## Table of maximum atomic spin moment, surface energy and mean nearest-neighbour distance for films with (100) faces

Using GPAW with PBE, we calculated the maximum atomic spin moment, surface energy and mean nearest-neighbour distance of 15 films with (100) faces. Here are the numbers.

| crystal | crystal structure | film | max. spin moment of an atom (μB) | surface energy (J/m²) | mean nearest-neighbour distance (Å) |
|---|---|---|---|---|---|
| FeW2B2(100) | Immm | 7.9 Å | 2.077 | 3.756 | 2.0785 |
| MnP(100) | Pnma | 5.2 Å | 2.553 | 2.366 | 2.3103 |
| VAl3(100) | I4/mmm | 7.5 Å | 0.977 | 1.884 | 2.6653 |
| Fe2As(100) | P4/nmm | 5.5 Å | 2.539 | 1.375 | 2.4499 |
| CaCo2P2(100) | I4/mmm | 3.9 Å | 0.000 | 1.324 | 2.2272 |
| Mn2GaSi(100) | Pmn2_1 | 7.7 Å | 2.836 | 1.263 | 2.4375 |
| LiCoAs(100) | P4/nmm | 3.8 Å | 0.759 | 1.074 | 2.3635 |
| LiFeAs(100) | P4/nmm | 3.8 Å | 2.061 | 1.009 | 2.4357 |
| KMnP(100) | P4/nmm | 3.8 Å | 2.924 | 0.654 | 2.5488 |
| CaTiBePb2(100) | P4/nmm | 6.7 Å | 0.515 | 0.635 | 2.7272 |
| MnCdTe2(100) | Pmn2_1 | 9.2 Å | 4.219 | 0.229 | 2.7204 |
| TaVSe4(100) | Cmmm | 8.7 Å | 1.594 | 0.210 | 2.4526 |
| TiVO4(100) | Cmmm | 6.5 Å | 0.959 | 0.163 | 1.8368 |
| TiBrCl(100) | P4/nmm | 11.5 Å | 1.478 | 0.102 | 2.6086 |
| FeCl2(100) | rutile | 11.9 Å | 3.404 | -0.010 | 2.3744 |

- The largest maximum atomic spin moment in the table belongs to MnCdTe2(100) (4.219 μB), and the smallest to CaCo2P2(100) (0.000 μB).
- For this set of crystals, knowing the maximum atomic spin moment tells us little about the mean nearest-neighbour distance.
- With maximum atomic spin moments of 0.977 μB and 0.959 μB, VAl3(100) and TiVO4(100) are almost level, but the mean nearest-neighbour distance separates them clearly: 2.6653 Å against 1.8368 Å.